For 17 crystals of space group I4/mmm, the table gives the elastic constant C33, shear modulus and transverse speed of sound as calculated with PBE in the unnamed plane-wave code.

| crystal | C33 (GPa) | shear modulus (GPa) | transverse speed of sound (km/s) |
|---|---|---|---|
| BaO2 | 107.43 | 35 | 2.509 |
| Sc3In2N5 | 292.72 | 119 | 4.476 |
| K2NiO2 | 76.62 | 15 | 2.318 |
| Sc4InN5 | 325.42 | 134 | 5.110 |
| WSi2 | 530.26 | 190 | 4.424 |
| Ba3Zr2O7 | 204.97 | 66 | 3.309 |
| Sr4Hf3O10 | 265.29 | 83 | 3.460 |
| WGe2 | 352.53 | 133 | 3.353 |
| Pd2Si | 184.23 | 41 | 2.185 |
| Rb2NiO2 | 59.98 | 12 | 1.781 |
| Sc3AlN4 | 394.44 | 154 | 6.082 |
| Y2InPb5 | 59.64 | 14 | 1.214 |
| Sc4GaN5 | 352.70 | 143 | 5.487 |
| YSc4N5 | 363.50 | 142 | 5.557 |
| Ba3V2O7 | 171.87 | 60 | 3.110 |
| Fe4Co3Ni | 217.50 | 65 | 2.809 |
| Sc4AlN5 | 380.09 | 155 | 6.090 |

Crystals with a higher shear modulus tend to have a higher elastic constant C33 as well, although the trend is not strict. The tendency does not hold for Sc4InN5 and WGe2. With a shear modulus of 134 GPa, Sc4InN5 exceeds WGe2 (133 GPa) in this respect, but its elastic constant C33 of 325.42 GPa is lower than that of WGe2, which is 352.53 GPa.